## Results for crystals of four elements: minimum optical phonon frequency and volume per atom

For each of 7 crystals of four elements, the table gives the minimum optical phonon frequency and volume per atom as calculated with SevenNet-0 in SevenNet.

| crystal | min. optical phonon at Γ (cm⁻¹) | volume per atom (Å³) |
|---|---|---|
| Ti3TaCN3 (P-6m2) | 109.03 | 11.8 |
| HfVCoSi2 (I-4m2) | 101.81 | 14.4 |
| Na2Mg3P2S (P4/mmm) | 57.19 | 19.3 |
| Cr2RuMoN4 (Pmm2) | 52.59 | 9.2 |
| ScZn4InO7 (P6_3/mmc) | 25.82 | 12.8 |
| HfTi2TaO8 (C2/m) | -34.86 | 11.6 |
| ZrTi2Pb3O9 (P4/mmm) | -225.85 | 13.4 |

Knowing the minimum optical phonon frequency of a crystal in this set says little about its volume per atom. The highest minimum optical phonon frequency in the table belongs to Ti3TaCN3 (109.03 cm⁻¹), the lowest to ZrTi2Pb3O9 (-225.85 cm⁻¹). Any negative frequency in this table is an imaginary frequency. Its presence means that the structure is not stable in its current form.